### The density and mean nearest-neighbour distance of crystals that contain barium from calculations

We use UPET with PET-OMAD-S to calculate the density and mean nearest-neighbour distance of 10 crystals that contain barium. The table shows the results. We do not calculate the mean atomic mass. We take it from the formula of each crystal.

```
crystal    structure  mean atomic mass (u)  density (g/cm³)  mean nearest-neighbour distance (Å)
Ba2IrO4       I4/mmm                  75.8             8.38                               2.1971
BaSrHf2O6       Imm2                  67.8             8.10                               2.1797
Ba2TaBiO6      Fm-3m                  76.1             8.02                               2.2255
BaZr2PbO6       Amm2                  62.3             7.11                               2.1605
Ba2Bi         I4/mmm                 161.2             6.20                               3.5877
BaCd3F8        Pm-3m                  52.2             5.97                               2.3904
BaI2           P-62m                 130.4             5.39                               3.5075
BaBrF         P4/nmm                  78.7             5.30                               2.8905
BaCaIN          Pmm2                  79.6             4.04                               2.5717
BaCO3           Pnma                  39.5             3.97                               1.5603
```

Of all the crystals here, Ba2Bi shows the largest mean nearest-neighbour distance, at 3.5877 Å, while BaCO3 shows the smallest mean nearest-neighbour distance, at 1.5603 Å. The mean nearest-neighbour distance and the mean atomic mass mostly rise together: a larger mean nearest-neighbour distance usually comes with a higher mean atomic mass. Compared with Ba2IrO4, BaCd3F8 goes against the trend. It has a larger mean nearest-neighbour distance, 2.3904 Å instead of 2.1971 Å, and still its mean atomic mass of 52.2 u is lower than the 75.8 u of Ba2IrO4.